Computed volume per atom, effective hole mass, minimum direct gap and effective electron mass of crystals that contain gallium

For 21 crystals that contain gallium, the table gives the volume per atom, effective hole mass, minimum direct gap and effective electron mass as calculated with r2SCAN+D3(BJ). The calculations were run in GPAW.

```
crystal              volume per atom (Å³)  hole mass (mₑ)  minimum direct gap (eV)  electron mass (mₑ)
GaIn3Te4 (P3m1)                      34.3           0.193                      0.6                0.11
AlGaTe2 (P3m1)                       30.6           0.373                      1.5                0.36
Ga2In6Te3Se5 (Pm)                    30.5           0.215                      0.6                0.12
AlGa2Sb3 (I-4m2)                     28.5           0.146                      0.9                0.07
Ga6In2Te3Se5 (P3m1)                  27.9           0.285                      0.9                0.13
GaInSe2 (R3m)                        26.8           0.251                      0.9                0.13
Ga4TeSe3 (Cm)                        26.0           0.302                      1.2                0.18
Ga2TeS (R3m)                         25.8           0.413                      1.0                0.20
Ga2HgSe4 (I-4)                       25.7           0.291                      1.5                0.14
Ga4TeSe2S (P3m1)                     25.2           0.275                      0.9                0.18
GaIn3S4 (P3m1)                       25.0           0.375                      1.3                0.19
Al2GaSbAs2 (I-4m2)                   24.6           0.199                      1.5                0.19
GaInS2 (P6_3mc)                      23.8           0.397                      1.5                0.20
Ga4Se3S (Cm)                         23.8           0.355                      1.6                0.23
GaInS2 (R3m)                         23.7           0.396                      1.5                0.20
Ga2SeS (C2/m)                        23.1           0.378                      1.7                0.18
Ga4SeS3 (P3m1)                       22.3           0.433                      2.0                0.54
Al3GaAs2P2 (P3m1)                    21.5           0.284                      1.9                0.31
Ga2BAs2P (Imm2)                      18.5           0.194                      0.9                0.31
Ga2CS (R3m)                          16.1           0.307                      1.7                0.33
GaN (zinc blende)                    11.6           0.369                      2.2                0.17
```

The minimum direct gap and the volume per atom mostly move in opposite directions here: when the minimum direct gap is larger, the volume per atom tends to be smaller. Compare AlGaTe2 and Ga4TeSe2S: the minimum direct gap is larger for AlGaTe2 (1.5 eV, against 0.9 eV), but the volume per atom is larger (30.6 Å³, against 25.2 Å³). Of Ga2HgSe4 and Ga2BAs2P, Ga2HgSe4 has the larger minimum direct gap, 1.5 eV to 0.9 eV, and still its volume per atom (25.7 Å³) is larger than that of Ga2BAs2P (18.5 Å³). So this pair breaks the tendency too. On average, the volume per atom is 28.6 Å³ for the 7 crystals that contain tellurium and 22.5 Å³ for the remaining ones. The volume per atom ranges from 11.6 Å³ for GaN to 34.3 Å³ for GaIn3Te4.